### Density and volume per atom across crystals of space group P-6m2

The table lists density and volume per atom for 14 crystals of space group P-6m2, calculated with PBE in VASP.

| crystal | density (g/cm³) | volume per atom (Å³) |
|---|---|---|
| Pd | 11.54 | 15.32 |
| Hf3Si2N | 10.40 | 16.12 |
| Zr2W | 9.98 | 20.31 |
| FeCo3 | 8.77 | 11.01 |
| PtSiGe3 | 7.66 | 19.13 |
| HfGa2As2 | 7.20 | 21.58 |
| Si2Sn | 4.64 | 20.86 |
| TiSi2 | 3.85 | 14.94 |
| Mg2ZnO3 | 3.55 | 12.64 |
| MgTiN | 3.51 | 13.59 |
| Sr4TmSi | 3.49 | 43.39 |
| MgO | 2.81 | 11.93 |
| Mg3Si | 2.05 | 20.48 |
| K5Au | 1.56 | 69.64 |

The largest volume per atom is found for K5Au and the smallest volume per atom for FeCo3, at 69.64 Å³ and 11.01 Å³. The volume per atom and the density show no clear relation in this table. Dividing the mean atomic mass (u) by the volume per atom (Å³) and multiplying by 1.6605 gives the density in g/cm³. Zr2W and Mg3Si match closely in volume per atom, at 20.31 Å³ and 20.48 Å³, while their density values, 9.98 g/cm³ and 2.05 g/cm³, are clearly apart.